The table lists band gaps for 10 crystals that contain zinc, calculated with HSE06@PBE in GPAW. These calculations use structures previously relaxed with PBE. Only the mean atomic mass is not computed here. It is derived from the formula.

```json
[
  {"crystal": "MgZnCd2Te4", "structure": "I-42m", "band gap (eV)": 1.8, "mean atomic mass (u)": 103},
  {"crystal": "ZnCd3Te2Se2", "structure": "Cm", "band gap (eV)": 1.1, "mean atomic mass (u)": 102},
  {"crystal": "CaZnAsI", "structure": "R3m", "band gap (eV)": 1.8, "mean atomic mass (u)": 77},
  {"crystal": "Zn5Te2SeS2", "structure": "Imm2", "band gap (eV)": 1.8, "mean atomic mass (u)": 73},
  {"crystal": "Zn3Cd5SeS7", "structure": "P3m1", "band gap (eV)": 1.5, "mean atomic mass (u)": 66},
  {"crystal": "MgZn2Se3", "structure": "P3m1", "band gap (eV)": 2.3, "mean atomic mass (u)": 65},
  {"crystal": "CdZnS2", "structure": "Ima2", "band gap (eV)": 2.3, "mean atomic mass (u)": 60},
  {"crystal": "Ta2ZnO6", "structure": "P4_2/mnm", "band gap (eV)": 4.7, "mean atomic mass (u)": 58},
  {"crystal": "ZnCdF4", "structure": "I4_1/a", "band gap (eV)": 5.6, "mean atomic mass (u)": 42},
  {"crystal": "MgZn5O6", "structure": "P3m1", "band gap (eV)": 2.7, "mean atomic mass (u)": 37}
]
```

In most cases a higher mean atomic mass comes with a smaller band gap. The comparison between MgZnCd2Te4 and Zn3Cd5SeS7 breaks the pattern. The mean atomic mass is 103 u for MgZnCd2Te4 and 66 u for Zn3Cd5SeS7, but the band gap of MgZnCd2Te4, 1.8 eV, is larger than the 1.5 eV found for Zn3Cd5SeS7.

ZnCdF4 has the largest band gap (5.6 eV), ZnCd3Te2Se2 the smallest (1.1 eV). The 4 crystals that contain selenium have a mean band gap of 1.7 eV. The others average 3.1 eV.